In the following table, 17 crystals that contain barium are compared by their volume per atom, formation energy and density, as calculated with SevenNet-0+D3(BJ) in SevenNet 0.13.0.

```
crystal	volume per atom (Å³)	formation energy (eV/atom)	density (g/cm³)
BaWS4 (I4_1/a)	27.461	-1.1936	4.5
Ba2AlGa3O8 (P3)	15.926	-2.5009	4.8
Ba2TiSnO6 (P4/mmm)	13.632	-2.7932	6.5
Ba2TiSnO6 (Fm-3m)	13.614	-2.7991	6.6
BaTi2PbO6 (I4mm)	13.009	-2.8151	6.8
Ba3Ti2SnO9 (Cmm2)	13.557	-2.9412	6.3
Ba4Zr2HfPbO12 (I4/mmm)	15.211	-3.0128	7.1
Ba2TaAlO6 (Fm-3m)	12.834	-3.1290	7.5
Ba2YNbO6 (Fm-3m)	15.438	-3.1630	5.9
BaSrTi2O6 (Amm2)	12.558	-3.2489	5.5
Ba2ZrTiO6 (P4mm)	14.169	-3.2890	6.0
BaSrZrTiO6 (P4/n)	13.554	-3.2908	5.6
Ba3HfTi2O9 (Cmm2)	13.636	-3.3170	6.7
Ba2HfTiO6 (Amm2)	13.989	-3.3645	7.1
Ba2HfTiO6 (Fm-3m)	13.687	-3.3650	7.2
Ba2ZrHfO6 (P4/mmm)	14.880	-3.4342	7.1
BaSrF4 (Imma)	18.497	-3.9463	4.5
```

Values of the formation energy extend from -1.1936 eV/atom in the case of BaWS4 to -3.9463 eV/atom in the case of BaSrF4. A trend linking the formation energy to the density cannot be discerned among these values. A similar formation energy, -3.1290 eV/atom for Ba2TaAlO6 and -3.1630 eV/atom for Ba2YNbO6, does not imply a similar density here, since the values are 7.5 g/cm³ and 5.9 g/cm³.